## Surface energy, ionisation energy, band gap and electron affinity of films that contain selenium

Recorded below are the surface energy, ionisation energy, band gap and electron affinity of 15 films that contain selenium. Every value was calculated with PBEsol using VASP.

| crystal | crystal structure | film | surface energy (J/m²) | ionisation energy (eV) | band gap (eV) | electron affinity (eV) |
|---|---|---|---|---|---|---|
| SnPbSeS(11-20) | R3m | 6.3 Å | 0.5 | 4.285 | 0.3 | 4.0 |
| Pb2SeS(110) | P4mm | 15.3 Å | 0.3 | 4.380 | 0.6 | 3.8 |
| CsInSe3(100) | P2_1/c | 8.0 Å | 0.1 | 4.708 | 1.8 | 2.9 |
| Pb5TeSe4(11-20) | R-3m | 4.4 Å | 0.3 | 4.802 | 1.4 | 3.4 |
| InCuSe2(110) | I-42d | 12.2 Å | 0.4 | 4.996 | 0.5 | 4.5 |
| PdPtSe2S2(001) | P2_1/c | 5.6 Å | 0.2 | 5.194 | 0.7 | 4.5 |
| MgPbSeS(11-20) | R3m | 4.0 Å | 0.3 | 5.330 | 2.5 | 2.9 |
| Zn2CdTe2Se(11-20) | P3m1 | 6.4 Å | 0.3 | 5.402 | 1.7 | 3.7 |
| Cd3TeSe2(110) | Cmc2_1 | 8.7 Å | 0.3 | 5.665 | 1.5 | 4.1 |
| MgHgTeSe(11-20) | P3m1 | 8.9 Å | 0.2 | 5.700 | 1.3 | 4.4 |
| GaAgSeS(010) | Cc | 12.3 Å | 0.4 | 5.753 | 1.3 | 4.4 |
| Cd5Se2S3(11-20) | R3m | 4.2 Å | 0.3 | 5.867 | 2.0 | 3.8 |
| Zn4SeS3(010) | Cm | 9.6 Å | 0.4 | 6.013 | 2.4 | 3.6 |
| Zn5SeS4(11-20) | R3m | 5.7 Å | 0.5 | 6.019 | 2.5 | 3.5 |
| MgZnSe2(110) | I-42d | 4.1 Å | 0.4 | 6.127 | 2.7 | 3.4 |

No crystal in the table exceeds MgZnSe2(110) in band gap (2.7 eV), and none falls below SnPbSeS(11-20) (0.3 eV). Sorting the table by band gap shows the electron affinity decreasing for the most part. The tendency fails for Cd5Se2S3(11-20) relative to Pb5TeSe4(11-20): the band gap is larger for Cd5Se2S3(11-20) (2.0 eV, as against 1.4 eV), whereas the electron affinity is larger (3.8 eV, as against 3.4 eV). Another exception is found for Zn5SeS4(11-20) and CsInSe3(100). The band gap of Zn5SeS4(11-20) (2.5 eV) is larger than that of CsInSe3(100) (1.8 eV), whereas the electron affinity of Zn5SeS4(11-20), at 3.5 eV, is larger than the 2.9 eV obtained for CsInSe3(100). Averaged over the 4 crystals that contain zinc, the band gap is 2.3 eV, against 1.3 eV for the others.